The table below lists the minimum optical phonon frequency, formation energy and maximum zone-centre phonon frequency without LO shift of 7 crystals of space group R-3m that contain sulfur, all calculated with MACE-MPA-0 in MACE 0.3.16.

\begin{tabular}{lrrr}
\hline
crystal & min. optical phonon at Γ (cm⁻¹) & formation energy (eV/atom) & max. phonon at Γ, no LO shift (cm⁻¹) \\
\hline
Cd2SeS & 37.4 & -0.49 & 202.1 \\
Hg4SnS5 & -107.5 & -0.07 & 204.2 \\
Cd4SnS5 & 42.6 & -0.49 & 249.4 \\
Zn4SnS5 & -60.9 & -0.46 & 272.6 \\
MoSn3S8 & -45.8 & -0.40 & 299.4 \\
CeTiS2 & 119.6 & -1.61 & 299.6 \\
Mg5TeS4 & 60.4 & -1.26 & 345.0 \\
\hline
\end{tabular}

In most cases, a crystal whose minimum optical phonon frequency is higher has a lower formation energy. Compare MoSn3S8 with Zn4SnS5. Although MoSn3S8 has the higher minimum optical phonon frequency of the two (-45.8 cm⁻¹ and -60.9 cm⁻¹), its formation energy of -0.40 eV/atom is higher than the -0.46 eV/atom of Zn4SnS5. Of the crystals in the table, Hg4SnS5 has the highest formation energy, at -0.07 eV/atom, and CeTiS2 has the lowest, at -1.61 eV/atom. A word on reading the table: phonon frequencies listed as negative are really imaginary frequencies. Whenever one appears, the structure is not stable in this form.